Listed here are 11 films with (11-20) faces with their ionisation energy and electron affinity, all calculated with PBEsol using the unnamed code.

| crystal | crystal structure | film | ionisation energy (eV) | electron affinity (eV) |
|---|---|---|---|---|
| ScAl2B3N6(11-20) | – | 8 Å, Sc at the surface | 3.205 | 1.29 |
| KYF4(11-20) | R-3m | 6.0 Å | 8.265 | 1.88 |
| Cs3K2AgSb2(11-20) | R-3m | 9.3 Å | 2.612 | 2.34 |
| Zn4Se3S(11-20) | R3m | 3.9 Å | 5.856 | 3.32 |
| CuAgI2(11-20) | P3m1 | 8.6 Å | 5.021 | 3.47 |
| Al4SbP3(11-20) | R3m | 4.0 Å | 5.739 | 3.82 |
| Ga2SbAs(11-20) | R3m | 4.2 Å | 5.029 | 3.83 |
| Zn2CdSe2S(11-20) | P3m1 | 10.1 Å | 5.763 | 4.09 |
| ZnCdSeS(11-20) | R3m | 10.0 Å | 5.715 | 4.15 |
| ScInO3(11-20) | R3c | 10.8 Å | 6.635 | 4.53 |
| Al2InAsN2(11-20) | P3m1 | 7.0 Å | 4.691 | 4.56 |

The highest ionisation energy in the table belongs to KYF4(11-20), at 8.265 eV, and the lowest to Cs3K2AgSb2(11-20), at 2.612 eV. There is no evident connection here between ionisation energy and electron affinity.